### Substitution energy, change in volume per atom, distance to the site's neighbours and maximum gap near the Fermi level of point defects in crystals that contain selenium

This table contains 10 point defects in crystals that contain selenium together with their substitution energy, change in volume per atom, distance to the site's neighbours and maximum gap near the Fermi level, each calculated with PBE+D3(BJ) as implemented in VASP.

| crystal | crystal structure | defect | substitution energy (eV) | change in volume (%) | mean distance to neighbours (Å) | max. gap near the Fermi level (eV) |
|---|---|---|---|---|---|---|
| GaSe | R3m | P-doped, cell of 28 atoms | 1.35 | -1.9 | 2.33 | 0.51 |
| Mo2SeS3 | R3m | V-doped, cell of 24 atoms | -0.05 | -1.6 | 2.35 | 0.50 |
| WMoSe4 | P-6m2 | P-doped, −1.6% biaxial strain in the (0001) plane, cell of 24 atoms | 1.19 | -1.6 | 2.39 | 0.50 |
| Sn4SeS7 | P3m1 | As-doped, cell of 36 atoms | 1.98 | -1.2 | 2.70 | 0.44 |
| WSe2 | P6_3/mmc | As-doped, +2.4% biaxial strain in the (0001) plane, cell of 24 atoms | 1.42 | -1.2 | 2.54 | 0.56 |
| MoSeS | Cm | P-doped, cell of 24 atoms | 1.59 | -1.1 | 2.41 | 0.38 |
| W3MoSe4S4 | P-6m2 | As-doped, cell of 36 atoms | 1.52 | -0.5 | 2.54 | 0.63 |
| WSeS | P-6m2 | Mo-doped, cell of 24 atoms | -0.20 | -0.1 | 2.42 | 0.77 |
| Sb2TeSeS | R3m | Br-doped, −1.5% biaxial strain in the (0001) plane, cell of 35 atoms | 0.61 | 1.5 | 3.07 | 0.37 |
| GaInSe2 | R3m | Te-doped, cell of 28 atoms | 0.64 | 1.6 | 2.80 | 0.32 |

Among the listed crystals, the substitution energy is highest for As-doped Sn4SeS7 (1.98 eV) and lowest for Mo-doped WSeS (-0.20 eV). In this set of crystals, the substitution energy does not follow the change in volume per atom in any clear way.

The pure elements serve as the reference for exchanged atoms, and all defects are neutral.